Each row of the table corresponds to one of 7 crystals of four elements and gives its volume per atom, elastic constant C12 and Young's modulus. The values were calculated with PBEsol using VASP.

```json
[
  {"crystal": "ZnGeSn2O6", "structure": "R3", "volume per atom (Å³)": 12.023, "C12 (GPa)": 168.2, "Young's modulus (GPa)": 140.86},
  {"crystal": "NaIn3Sb2Te2", "structure": "P-4m2", "volume per atom (Å³)": 36.381, "C12 (GPa)": 13.9, "Young's modulus (GPa)": 23.67},
  {"crystal": "Na2MoSnO6", "structure": "R-3", "volume per atom (Å³)": 11.713, "C12 (GPa)": 89.2, "Young's modulus (GPa)": 128.03},
  {"crystal": "AlGa5As2N4", "structure": "P3m1", "volume per atom (Å³)": 14.562, "C12 (GPa)": 61.9, "Young's modulus (GPa)": 143.55},
  {"crystal": "AlFeBi2O6", "structure": "R3", "volume per atom (Å³)": 11.726, "C12 (GPa)": 131.7, "Young's modulus (GPa)": 145.00},
  {"crystal": "Al2InSb2As", "structure": "P3m1", "volume per atom (Å³)": 28.897, "C12 (GPa)": 35.7, "Young's modulus (GPa)": 71.12},
  {"crystal": "In6SbAs2P3", "structure": "P-4m2", "volume per atom (Å³)": 27.773, "C12 (GPa)": 29.7, "Young's modulus (GPa)": 70.03}
]
```

The elastic constant C12 is highest for ZnGeSn2O6, with 168.2 GPa, and lowest for NaIn3Sb2Te2, with 13.9 GPa. A higher elastic constant C12 mostly goes together with a smaller volume per atom in this set, with some exceptions.

Set against Na2MoSnO6, ZnGeSn2O6 breaks the pattern: with 168.2 GPa its elastic constant C12 is higher than the 89.2 GPa of Na2MoSnO6, but with 12.023 Å³ its volume per atom is larger than the 11.713 Å³ of Na2MoSnO6. Taken together, the 3 crystals in the table that contain oxygen reach a mean elastic constant C12 of 129.7 GPa, while the others average 35.3 GPa.